Calculated electron affinity and ionisation energy for sheets that contain sulfur

For 6 sheets that contain sulfur, the electron affinity and ionisation energy were calculated with revPBE, using GPAW, and the results are collected in the following table. The crystal structures had been relaxed with PBE+D3(BJ) before these calculations.

| crystal | form | electron affinity (eV) | ionisation energy (eV) |
|---|---|---|---|
| PtSeS | 2 layers | 4.2 | 4.588 |
| MoS2 | 3 layers | 4.2 | 5.244 |
| Hf2TiSnS8 | 2 layers | 5.8 | 6.252 |
| ZrSeS | 2 layers | 5.7 | 6.289 |
| ZrHf3S8 | single layer | 5.1 | 6.294 |
| ZrSnS4 | single layer | 6.2 | 6.429 |

A tendency can be seen in the table: a larger electron affinity mostly comes with a higher ionisation energy. Not every pair follows this pattern. For Hf2TiSnS8 the electron affinity is 5.8 eV and for ZrHf3S8 it is 5.1 eV, so Hf2TiSnS8 has the larger electron affinity, yet the ionisation energy of Hf2TiSnS8, 6.252 eV, is lower than the 6.294 eV of ZrHf3S8. A mean electron affinity of 5.7 eV is found for the 3 crystals that contain zirconium, compared with 4.7 eV for the rest.